**Calculated refractive index, lattice parameter b and lattice parameter c of crystals of space group P-1**

The table below lists the refractive index, lattice parameter b and lattice parameter c of 7 crystals of space group P-1, all calculated with PBEsol in the unnamed code.

```
crystal     long-wavelength refractive index  b (Å)   c (Å)
KLi3PbO4                                1.98  5.929  6.9397
NaLi3PbO4                               2.05  6.264  6.3720
Na3Y3Se2S4                              2.38  6.904  7.0771
CsKTl2O2                                2.27  7.359  7.3599
NbAlO4                                  2.13  7.488  7.8870
NbAsO4                                  2.35  7.555  8.0816
NbBiO4                                  2.57  7.638  7.8513
```

At one end of the range stands NbBiO4, whose refractive index of 2.57 is the highest in the table, and at the other end KLi3PbO4, with 1.98. In general, a larger lattice parameter b goes along with a higher refractive index in this set. The tendency does not hold for every pair. NbAlO4 has the larger lattice parameter b (7.488 Å against 6.904 Å for Na3Y3Se2S4), yet its refractive index of 2.13 is lower than that of Na3Y3Se2S4, at 2.38. Averaged over the 3 entries that contain niobium, the refractive index is 2.35, compared with 2.17 for the rest. Calculations of this kind do not show whether all of these crystals can actually be made, and some of them exist only on paper.